**Table of density and volume per atom for crystals with the rutile structure**

For 9 crystals with the rutile structure, the density and volume per atom were calculated with PBE. The calculations were run in the unnamed code, and the results are collected in the table. Unlike the other columns, the mean atomic mass follows directly from the formula.

```
crystal  mean atomic mass (u)  density (g/cm³)  volume per atom (Å³)
Tl2Re                  198.32             12.4                  26.5
WF2                     73.95              8.6                  14.3
Pb2Bi                  207.79              7.8                  44.3
Ni2C                    43.13              7.4                   9.7
Zr2B                    64.42              5.7                  18.9
SbI2                   125.19              4.8                  42.9
PN2                     19.66              4.1                   7.9
Sr2C                    62.42              3.4                  30.3
CaSc2                   43.33              2.0                  35.4
```

Crystals with a higher mean atomic mass tend to have a larger volume per atom as well. This does not hold for every pair. WF2 has a higher mean atomic mass than CaSc2 (73.95 u against 43.33 u), but a smaller volume per atom (14.3 Å³ against 35.4 Å³).

Volumes calculated with PBE are usually slightly larger than measured, which makes the densities slightly too low.